We run VASP with rSCAN on 11 crystals of space group I-4m2 and report their calculated volume per atom and effective electron mass in the table.

```json
[
  {"crystal": "MgCd2Te2S", "volume per atom (Å³)": 31.2, "electron mass (mₑ)": 0.16},
  {"crystal": "AlGa2Sb3", "volume per atom (Å³)": 29.1, "electron mass (mₑ)": 0.05},
  {"crystal": "MgCd4Se5", "volume per atom (Å³)": 28.3, "electron mass (mₑ)": 0.12},
  {"crystal": "BeCd2Te2S", "volume per atom (Å³)": 27.5, "electron mass (mₑ)": 0.16},
  {"crystal": "Al3Sb2As", "volume per atom (Å³)": 27.2, "electron mass (mₑ)": 0.18},
  {"crystal": "Si3Ge5Sn2", "volume per atom (Å³)": 24.1, "electron mass (mₑ)": 0.15},
  {"crystal": "AlGa2As3", "volume per atom (Å³)": 22.9, "electron mass (mₑ)": 0.08},
  {"crystal": "Si4GeSn", "volume per atom (Å³)": 22.8, "electron mass (mₑ)": 0.28},
  {"crystal": "Y2AsPO8", "volume per atom (Å³)": 12.5, "electron mass (mₑ)": 0.65},
  {"crystal": "HfGeO4", "volume per atom (Å³)": 12.1, "electron mass (mₑ)": 0.51},
  {"crystal": "AlGa2N3", "volume per atom (Å³)": 11.0, "electron mass (mₑ)": 0.23}
]
```

At 31.2 Å³, the volume per atom of MgCd2Te2S exceeds that of every other crystal here, and at 11.0 Å³, the volume per atom of AlGa2N3 falls below all the rest. Where the volume per atom is larger, the effective electron mass is usually smaller. One exception involves MgCd2Te2S and AlGa2As3. The volume per atom of MgCd2Te2S is larger (31.2 Å³ against 22.9 Å³), but its effective electron mass is larger (0.16 mₑ against 0.08 mₑ).